The table lists 12 point defects in crystals that contain niobium. For each, the density of states near the Fermi level and substitution energy come from r2SCAN calculations run in the unnamed code.

```
crystal     crystal structure                      defect  DOS within 0.4 eV of the Fermi level (states/eV per atom)  substitution energy (eV)
TaNbN2                    P-6   H-doped, cell of 36 atoms                                                        0.2                     3.684
Nb5C2N3                 P-6m2  Si-doped, cell of 40 atoms                                                        0.4                     3.304
Nb6AlSiC4               P-6m2  Cl-doped, cell of 48 atoms                                                        0.4                     2.781
NbB                      Cmcm  Al-doped, cell of 28 atoms                                                        0.2                     2.600
NbB2                   P6/mmm  Mo-doped, cell of 24 atoms                                                        0.3                     1.409
Nb5Si3               P6_3/mcm  Sb-doped, cell of 32 atoms                                                        0.6                     1.406
Nb2AlC               P6_3/mmc  Cd-doped, cell of 32 atoms                                                        0.4                     1.121
Ta3Nb2VC3                P3m1  Sc-doped, cell of 36 atoms                                                        0.4                     0.504
NbPt2Si3               Pmc2_1  Hf-doped, cell of 24 atoms                                                        0.3                     0.279
Hf3TaNb2N6               P3m1  Zr-doped, cell of 48 atoms                                                        0.3                     0.011
NbAlCo2               Heusler  Ni-doped, cell of 32 atoms                                                        0.2                    -0.051
Nb3In                   Pm-3n  Ga-doped, cell of 32 atoms                                                        1.2                    -0.727
```

Of the crystals in the table, H-doped TaNbN2 has the highest substitution energy, 3.684 eV, and Ga-doped Nb3In the lowest substitution energy, -0.727 eV. Across these crystals, the density of states near the Fermi level says little about the substitution energy.